What follows are the calculated densities of states near the Fermi level of 7 crystals that contain palladium. The method was PBEsol, and the program was FLEUR. These calculations start from structures relaxed with r2SCAN. The mean atomic mass is not a computed result. It follows directly from each formula.

| crystal | structure | DOS within 0.2 eV of the Fermi level (states/eV per atom) | mean atomic mass (u) |
|---|---|---|---|
| Pd2Mo | Immm | 0.70 | 102.9 |
| In4NiPd | P4/mmm | 0.45 | 104.1 |
| Ag2Pd3Sn | C2/m | 0.33 | 109.0 |
| Zr3Al3Cu2Pd | P-62m | 0.52 | 65.3 |
| Pd3Pt2Ge2Sn3 | P3m1 | 0.49 | 121.1 |
| AgPd | WC type | 0.49 | 107.1 |
| NbPdSi | P-62m | 0.85 | 75.8 |

NbPdSi has the highest density of states near the Fermi level in the table. The lowest belongs to Ag2Pd3Sn. In most cases, the crystals with the higher density of states near the Fermi level show the lower mean atomic mass. The tendency does not hold for Pd3Pt2Ge2Sn3 and In4NiPd. Of the two, Pd3Pt2Ge2Sn3 has the higher density of states near the Fermi level, at 0.49 states/eV per atom compared with 0.45 states/eV per atom. But its mean atomic mass of 121.1 u is higher than the 104.1 u of In4NiPd.